The table below lists the density, formation energy and volume per atom of 7 crystals of four elements, all calculated with r2SCAN+D3(BJ) in VASP.

| crystal | structure | density (g/cm³) | formation energy (eV/atom) | volume per atom (Å³) |
|---|---|---|---|---|
| Ca3Ag3AsP2 | P-6 | 5.37 | −0.8996 | 19.942 |
| BiSbTe2Se | Pm | 6.88 | −0.2491 | 32.090 |
| BaAuSi2Ge | I4mm | 7.30 | −0.4180 | 21.070 |
| W4TeSe4S3 | Cm | 8.71 | −0.6649 | 20.261 |
| BiAsTe2Se | R3m | 6.97 | −0.1701 | 29.455 |
| Ga2As3P4N3 | P3m1 | 2.64 | 0.3570 | 27.757 |
| Bi2SeSCl2 | Pmc2_1 | 6.09 | −0.8108 | 27.258 |

Taken as a whole, the entries with a larger volume per atom also show a higher formation energy in most cases. The trend does not hold for BiSbTe2Se and Ga2As3P4N3. Although the volume per atom of BiSbTe2Se is larger (32.090 Å³ compared with 27.757 Å³), its formation energy of −0.2491 eV/atom is lower than the 0.3570 eV/atom of Ga2As3P4N3. Of all entries, Ga2As3P4N3 shows the highest formation energy (0.3570 eV/atom). At the other end stands Ca3Ag3AsP2, with −0.8996 eV/atom.